**Calculated formation energy and density of crystals that contain zirconium**

For 11 crystals that contain zirconium, the table gives formation energy and density. The values come from PBE+rVV10L calculations that I run in VASP 6.6.1. The mean atomic mass is taken from the formula, not from the calculations.

| crystal | structure | mean atomic mass (u) | formation energy (eV/atom) | density (g/cm³) |
|---|---|---|---|---|
| Zr3Ge4Sn | P-43m | 85.36 | 0.311 | 4.817 |
| Sr2ZrTiO6 | P4mm | 41.03 | -3.271 | 5.090 |
| ZrTiSe4 | Imma | 75.83 | -1.203 | 5.262 |
| Zr3GeO8 | C2/m | 39.52 | -2.984 | 5.412 |
| ZrWS4 | P-6m2 | 67.22 | -1.073 | 5.490 |
| Zr2SiGe | Pmn2_1 | 70.79 | -0.899 | 6.430 |
| Zr2SiAs | Pmn2_1 | 71.36 | -0.891 | 6.450 |
| ZrNbC2 | P4/mmm | 52.04 | -0.744 | 7.140 |
| Zr2SiPb | Pmn2_1 | 104.43 | -0.408 | 8.127 |
| ZrHfO4 | P-4m2 | 55.62 | -3.552 | 8.210 |
| ZrVMnOs | F-43m | 96.83 | -0.237 | 10.874 |

Crystals with a higher mean atomic mass mostly have a higher formation energy as well, though not without exception. ZrTiSe4 and ZrNbC2 go against this: ZrTiSe4 has the higher mean atomic mass (75.83 u against 52.04 u), yet its formation energy is lower, -1.203 eV/atom against -0.744 eV/atom. The formation energy is highest for Zr3Ge4Sn, at 0.311 eV/atom, and lowest for ZrHfO4, at -3.552 eV/atom. The crystals that contain oxygen (3 of them) have a mean formation energy of -3.269 eV/atom, the others one of -0.643 eV/atom.